## Crystals of space group P4/mmm and their volume per atom and density

This table holds the volume per atom and density of 11 crystals of space group P4/mmm. The numbers come from LDA calculations run in GPAW 26.7.0. The mean atomic mass is taken from the formula. It is not a result of the calculations.

| crystal | volume per atom (Å³) | mean atomic mass (u) | density (g/cm³) |
|---|---|---|---|
| LiSc | 20.207 | 25.9 | 2.13 |
| TiAl5Co | 14.608 | 34.5 | 3.93 |
| Al4CuRu | 15.838 | 45.4 | 4.76 |
| K2TaNbO6 | 12.251 | 44.8 | 6.07 |
| La2ScTiO6 | 12.155 | 46.7 | 6.37 |
| TiGaN2 | 9.425 | 36.4 | 6.41 |
| LaYN2 | 15.924 | 64.0 | 6.67 |
| MgCoNi2C | 10.295 | 42.5 | 6.86 |
| VRh | 12.924 | 76.9 | 9.88 |
| TaAl | 15.991 | 104.0 | 10.80 |
| HfCo2Si | 12.219 | 81.1 | 11.02 |

As a rule, a higher density comes with a higher mean atomic mass. There may be exceptions. Take TiGaN2 and Al4CuRu. The density of TiGaN2 is higher (6.41 g/cm³ vs. 4.76 g/cm³), but its mean atomic mass is lower (36.4 u vs. 45.4 u). This goes against the trend. The volume per atom is 15.838 Å³ for Al4CuRu and 9.425 Å³ for TiGaN2. This explains why Al4CuRu is less dense, even with heavier atoms. Density is mass per atom divided by volume per atom. MgCoNi2C and La2ScTiO6 are also an exception. MgCoNi2C has the higher density (6.86 g/cm³ against 6.37 g/cm³). But its mean atomic mass is lower: 42.5 u against 46.7 u. La2ScTiO6 has the heavier atoms, but it is the less dense crystal. The reason is the space per atom. It is 12.155 Å³ for La2ScTiO6 and 10.295 Å³ for MgCoNi2C. Density is mean atomic mass over volume per atom. Of all crystals in the table, HfCo2Si has the highest density (11.02 g/cm³). LiSc has the lowest density (2.13 g/cm³).